Maximum atomic spin moment and density of states near the Fermi level of point defects in crystals that contain cobalt

This entry collects 13 point defects in crystals that contain cobalt. For each one I list the maximum atomic spin moment and density of states near the Fermi level, calculated in the unnamed code at the HSE06 level. The structures are not relaxed at this level. I took them from an r2SCAN relaxation done beforehand.

```
crystal      crystal structure                                      defect  max. spin moment of an atom (μB)  DOS within 0.4 eV of the Fermi level (states/eV per atom)
FeCo2Si                Heusler                  Ge-doped, cell of 32 atoms                               3.3                                                      0.113
Co2B                    I4/mcm                                       25% P                               1.7                                                      0.255
NbAlCo2                Heusler                Al vacancy, cell of 31 atoms                               1.4                                                      0.411
Co9Ge4B2                 I-42m            B interstitial, cell of 31 atoms                               1.4                                                      0.170
AlFeCo2                Heusler                  Ga-doped, cell of 32 atoms                               3.2                                                      0.434
Co                         fcc                  Cd-doped, cell of 27 atoms                               2.1                                                      0.304
CoPtO2                    R-3m                                    14.3% Ni                               1.7                                                      0.094
Al6Co3NiRu2               Pmmm            C interstitial, cell of 25 atoms                               1.1                                                      0.207
TaAlCo2                Heusler  close pair of Ir dopants, cell of 32 atoms                               1.5                                                      0.150
Co3Si                 P6_3/mmc                  Al-doped, cell of 24 atoms                               1.8                                                      0.315
CoPdO2                    R-3m         Co-on-Pd antisite, cell of 28 atoms                               2.5                                                      0.096
MnCo2Si                Heusler                  Ga-doped, cell of 32 atoms                               3.5                                                      0.339
NbCo4Pt                  F-43m         Pt-on-Co antisite, cell of 24 atoms                               2.1                                                      0.365
```

The density of states near the Fermi level does not follow the maximum atomic spin moment in any obvious way here. The 3 crystals that contain silicon have a mean maximum atomic spin moment of 2.9 μB, the others one of 1.9 μB.